Elastic constant C12 and Poisson's ratio of crystals that contain silicon from calculation

This table gives the elastic constant C12 and Poisson's ratio of 8 crystals that contain silicon. Every value was computed with PBEsol using the unnamed code. Calculations like these say nothing about whether all the crystals can be made. Some of them exist only on paper.

| crystal | structure | C12 (GPa) | Poisson's ratio |
|---|---|---|---|
| GaAgSiSe4 | I-4 | 19.1 | 0.29 |
| Li2HgSiSe4 | I-42m | 37.6 | 0.33 |
| MgCu2SiSe4 | I-42m | 61.7 | 0.34 |
| Cu2HgSiS4 | I-42m | 75.5 | 0.34 |
| TaSi2 | P6_422 | 82.2 | 0.19 |
| Hf3SiN4 | Pm-3m | 110.8 | 0.29 |
| Nb4AlSiN2 | P-6m2 | 148.0 | 0.31 |
| Si2Sb2O7 | Fd-3m | 153.5 | 0.31 |

No clear relation between elastic constant C12 and Poisson's ratio appears in this table.